### Crystals of three elements: density of states near the Fermi level and net spin moment per atom

The table lists the density of states near the Fermi level and net spin moment per atom of 11 crystals of three elements, calculated with SCAN in VASP. The structures come from a prior relaxation with PBEsol.

```
crystal            DOS within 0.2 eV of the Fermi level (states/eV per atom)  net moment per atom (μB)
Mn2CoNi5 (Pmmm)                                                        0.472                     1.518
MnNi5Pt2 (Cmmm)                                                        0.685                     1.069
VCrBi2 (P-3m1)                                                         0.412                     1.250
TiOF (R-3m)                                                            0.626                     0.333
SrMnPb2 (P4/nmm)                                                       0.660                     0.000
KSmO2 (P6_3/mmc)                                                       1.387                     1.239
MnCoGe (P6_3/mmc)                                                      0.544                     1.346
Rh2Pb2O5 (P4/mmm)                                                      0.468                     0.232
FeNiB (Fmmm)                                                           0.553                     0.813
BaMn2Bi2 (I4/mmm)                                                      0.730                     1.753
K2MoCl6 (Fm-3m)                                                        0.549                     0.222
```

Of all entries, BaMn2Bi2 reaches the largest net spin moment per atom (1.753 μB), while SrMnPb2 stays at the smallest (0.000 μB). Across these crystals, the net spin moment per atom does not follow the density of states near the Fermi level in any clear way. MnCoGe and K2MoCl6 match closely in density of states near the Fermi level, 0.544 states/eV per atom against 0.549 states/eV per atom, but not in net spin moment per atom, 1.346 μB against 0.222 μB.